## Computed maximum gap near the Fermi level and outward shift of the neighbours of point defects in crystals that contain sulfur

All values in the following table come from r2SCAN calculations in VASP 6.6.1 and give the maximum gap near the Fermi level and outward shift of the neighbours of 11 point defects in crystals that contain sulfur.

| crystal | crystal structure | defect | max. gap near the Fermi level (eV) | mean outward shift of neighbours (Å) |
|---|---|---|---|---|
| ZnCd3S4 | Cm | S vacancy (site 1 of 4), cell of 31 atoms | 1.59 | -0.1 |
| Zn2BeCd3S6 | P3m1 | Zn-on-Cd antisite (site 2 of 3), cell of 36 atoms | 1.96 | -0.2 |
| Cu2ZnSnS4 | I-42m | Cu vacancy, cell of 31 atoms | 0.65 | 0.0 |
| Mg3Zn5S8 | Pm | Zn vacancy (site 5 of 5), cell of 31 atoms | 2.57 | 0.1 |
| LiHS | Pmc2_1 | S vacancy (site 1 of 2), cell of 23 atoms | 4.35 | -1.5 |
| Zn6TeSe3S2 | Pm | S vacancy (site 2 of 2), cell of 23 atoms | 1.34 | -0.1 |
| Ge3SnSe3S | R3m | Se vacancy (site 2 of 3), cell of 31 atoms | 0.38 | -0.1 |
| Cd2SeS | R3m | Se vacancy (site 1 of 2), cell of 31 atoms | 1.38 | -0.3 |
| ZnGaPS | R3m | P-on-S antisite, cell of 28 atoms | 2.23 | -0.1 |
| Sc2SO2 | P6_3/mmc | Sc vacancy, cell of 29 atoms | 2.42 | 0.2 |
| Cd4Hg2Se3S3 | Cm | Cd vacancy (site 4 of 4), cell of 23 atoms | 0.79 | -0.2 |

In this table the outward shift of the neighbours and the maximum gap near the Fermi level show no clear relation to each other. Looking at the outward shift of the neighbours, the values span from -1.5 Å for the S vacancy in LiHS to 0.2 Å for the Sc vacancy in Sc2SO2.